Crystals of the NiAs type that contain sulfur compared by volume per atom and lattice parameter c

Below are 7 crystals of the NiAs type that contain sulfur. The volume per atom and lattice parameter c shown for them are SevenNet-l3i5 results from SevenNet. One column is different. The mean atomic mass comes from the formula, not from the calculations.

| crystal | mean atomic mass (u) | volume per atom (Å³) | c (Å) |
|---|---|---|---|
| NiS | 45.4 | 13.30 | 5.2017 |
| VS | 41.5 | 13.33 | 6.1183 |
| TiS | 40.0 | 14.85 | 6.4736 |
| ZnS | 48.7 | 16.80 | 5.9242 |
| MnS | 43.5 | 16.80 | 5.7308 |
| ZrS | 61.6 | 17.89 | 7.2747 |
| CdS | 72.2 | 21.07 | 6.4864 |

ZrS has the largest lattice parameter c here, 7.2747 Å. NiS has the smallest, 5.2017 Å. Now compare the lattice parameter c with the volume per atom. Crystals whose lattice parameter c is larger mostly have a larger volume per atom too. This is a tendency, not a strict rule. VS and MnS break the pattern. The lattice parameter c of VS is larger: 6.1183 Å against 5.7308 Å. But its volume per atom is smaller: 13.33 Å³ against 16.80 Å³. The lattice parameter c of TiS is 6.4736 Å. That of CdS is 6.4864 Å, nearly the same. But their volume per atom values, 14.85 Å³ and 21.07 Å³, are clearly apart.